# Values of elastic constant C12, Young's modulus, maximum zone-centre phonon frequency without LO shift and minimum optical phonon frequency calculated for crystals that contain bismuth

The 15 crystals that contain bismuth in the table were treated with PET-MAD-S 1.6 in UPET 0.3.1, and their elastic constant C12, Young's modulus, maximum zone-centre phonon frequency without LO shift and minimum optical phonon frequency are given as calculated.

```json
[
  {"crystal": "Al2GaBiAs2 (I-4m2)", "C12 (GPa)": 26, "Young's modulus (GPa)": 86, "max. phonon at Γ, no LO shift (cm⁻¹)": 345.5, "min. optical phonon at Γ (cm⁻¹)": 61.4},
  {"crystal": "Rb2CuBiCl6 (P4/mmm)", "C12 (GPa)": 17, "Young's modulus (GPa)": 31, "max. phonon at Γ, no LO shift (cm⁻¹)": 237.0, "min. optical phonon at Γ (cm⁻¹)": -92.8},
  {"crystal": "Y2BiP3 (P-6m2)", "C12 (GPa)": 50, "Young's modulus (GPa)": 105, "max. phonon at Γ, no LO shift (cm⁻¹)": 295.6, "min. optical phonon at Γ (cm⁻¹)": 52.1},
  {"crystal": "In5TlBi6 (P-4m2)", "C12 (GPa)": 42, "Young's modulus (GPa)": 22, "max. phonon at Γ, no LO shift (cm⁻¹)": 122.1, "min. optical phonon at Γ (cm⁻¹)": 22.5},
  {"crystal": "InBBiAs (R3m)", "C12 (GPa)": 33, "Young's modulus (GPa)": 90, "max. phonon at Γ, no LO shift (cm⁻¹)": 591.7, "min. optical phonon at Γ (cm⁻¹)": 55.2},
  {"crystal": "Rb2CuBiF6 (P4/mmm)", "C12 (GPa)": 29, "Young's modulus (GPa)": 50, "max. phonon at Γ, no LO shift (cm⁻¹)": 380.2, "min. optical phonon at Γ (cm⁻¹)": -40.1},
  {"crystal": "AuPdSnBi (P3m1)", "C12 (GPa)": 69, "Young's modulus (GPa)": 39, "max. phonon at Γ, no LO shift (cm⁻¹)": 173.5, "min. optical phonon at Γ (cm⁻¹)": 53.5},
  {"crystal": "Al4Bi3As (P-4m2)", "C12 (GPa)": 19, "Young's modulus (GPa)": 73, "max. phonon at Γ, no LO shift (cm⁻¹)": 331.8, "min. optical phonon at Γ (cm⁻¹)": 47.4},
  {"crystal": "ZnSnBi2 (R3m)", "C12 (GPa)": 28, "Young's modulus (GPa)": 44, "max. phonon at Γ, no LO shift (cm⁻¹)": 177.8, "min. optical phonon at Γ (cm⁻¹)": 29.8},
  {"crystal": "Ba2VBiN4 (P4mm)", "C12 (GPa)": 94, "Young's modulus (GPa)": 64, "max. phonon at Γ, no LO shift (cm⁻¹)": 863.0, "min. optical phonon at Γ (cm⁻¹)": 38.5},
  {"crystal": "Mg4GaBi (R-3m)", "C12 (GPa)": 23, "Young's modulus (GPa)": 66, "max. phonon at Γ, no LO shift (cm⁻¹)": 254.2, "min. optical phonon at Γ (cm⁻¹)": 63.1},
  {"crystal": "InAu3Bi4 (P-3m1)", "C12 (GPa)": 59, "Young's modulus (GPa)": 43, "max. phonon at Γ, no LO shift (cm⁻¹)": 133.9, "min. optical phonon at Γ (cm⁻¹)": 18.2},
  {"crystal": "In3Au7Sn2Bi3 (P3m1)", "C12 (GPa)": 69, "Young's modulus (GPa)": 10, "max. phonon at Γ, no LO shift (cm⁻¹)": 141.2, "min. optical phonon at Γ (cm⁻¹)": 13.0},
  {"crystal": "Zr2Rh2BiSb (R3m)", "C12 (GPa)": 100, "Young's modulus (GPa)": 141, "max. phonon at Γ, no LO shift (cm⁻¹)": 215.6, "min. optical phonon at Γ (cm⁻¹)": 80.7},
  {"crystal": "AlGa3Bi4 (P-43m)", "C12 (GPa)": 31, "Young's modulus (GPa)": 59, "max. phonon at Γ, no LO shift (cm⁻¹)": 276.7, "min. optical phonon at Γ (cm⁻¹)": 41.4}
]
```

Zr2Rh2BiSb has the highest elastic constant C12 in the table, at 100 GPa, and Rb2CuBiCl6 the lowest, at 17 GPa. No consistent trend links the elastic constant C12 to the maximum zone-centre phonon frequency without LO shift here. Averaged over the 3 crystals that contain aluminium, the elastic constant C12 is 25 GPa, against 51 GPa for the rest.

Where the table reports a negative phonon frequency, the mode is in fact imaginary, and the structure cannot be stable in this arrangement. Whether every crystal listed here can actually be made is not settled by such calculations, and some are known only on paper.